For 10 point defects in crystals that contain nitrogen, the maximum atomic spin moment and gap between filled and empty levels were calculated with PW91, using SIESTA. The results are gathered in the table below. The crystal structures were relaxed beforehand with PBEsol, a different method from the one used for these values.

| crystal | crystal structure | defect | max. spin moment of an atom (μB) | gap between filled and empty levels (eV) |
|---|---|---|---|---|
| Si3N4 | P31c | close pair of C dopants, cell of 28 atoms | 0.66 | 0.725 |
| BaSrBrN | R3m | C-doped, cell of 28 atoms | 0.59 | 0.317 |
| AlN | wurtzite | C-doped, cell of 36 atoms | 0.43 | 0.264 |
| ScInN2 | P3m1 | In vacancy, −2% biaxial strain in the (0001) plane, cell of 35 atoms | 0.61 | 0.184 |
| Si3Ge3N8 | Pm | 12.5% O | 0.45 | 0.182 |
| Sc3In2N5 | C2/m | N interstitial, cell of 31 atoms | 0.31 | 0.113 |
| Al3BN4 | P-42m | H interstitial, +2.4% biaxial strain in the (001) plane, cell of 33 atoms | 0.25 | 0.000 |
| Al2PN | P3m1 | P vacancy, −2% biaxial strain in the (0001) plane, cell of 35 atoms | 0.46 | 0.000 |
| BN | wurtzite | Hg-doped, cell of 36 atoms | 0.16 | 0.000 |
| Ge3N4 | I-43d | F interstitial, cell of 29 atoms | 0.11 | 0.000 |

Crystals with a larger maximum atomic spin moment tend to have a larger gap between filled and empty levels as well. An exception is the P vacancy in Al2PN. Its maximum atomic spin moment (0.46 μB) is larger than that of the N interstitial in Sc3In2N5 (0.31 μB), while its gap between filled and empty levels (0.000 eV) is smaller than that of the N interstitial in Sc3In2N5 (0.113 eV).